For 9 crystals that contain selenium, the minimum optical phonon frequency, maximum zone-centre phonon frequency without LO shift and shear modulus were calculated with optB88-vdW, using CP2K. The results are given in the table below.

| crystal | min. optical phonon at Γ (cm⁻¹) | max. phonon at Γ, no LO shift (cm⁻¹) | shear modulus (GPa) |
|---|---|---|---|
| HfSnSe4 (P-3m1) | 19 | 245.49 | 20 |
| InSe (R3m) | 44 | 215.16 | 14 |
| GaInSe2 (R3m) | 41 | 256.03 | 15 |
| Hf3Te5Se (R3) | 56 | 186.71 | 19 |
| NbWSe2S2 (P3m1) | 22 | 389.73 | 30 |
| MoTeSe (P6_3mc) | 20 | 304.81 | 26 |
| SiSe2 (CdI2 type) | 125 | 450.47 | 24 |
| Ti3Se5S (P3m1) | 20 | 342.92 | 23 |
| TiSe2 (CdI2 type) | 120 | 281.74 | 22 |

Of all crystals listed, NbWSe2S2 has the highest shear modulus (30 GPa), while InSe has the lowest (14 GPa). The shear modulus broadly follows the maximum zone-centre phonon frequency without LO shift: where the maximum zone-centre phonon frequency without LO shift is higher, the shear modulus is mostly higher too. An exception is found in InSe and Hf3Te5Se: although the maximum zone-centre phonon frequency without LO shift of InSe is higher (215.16 cm⁻¹ against 186.71 cm⁻¹), its shear modulus is lower than that of Hf3Te5Se (14 GPa against 19 GPa).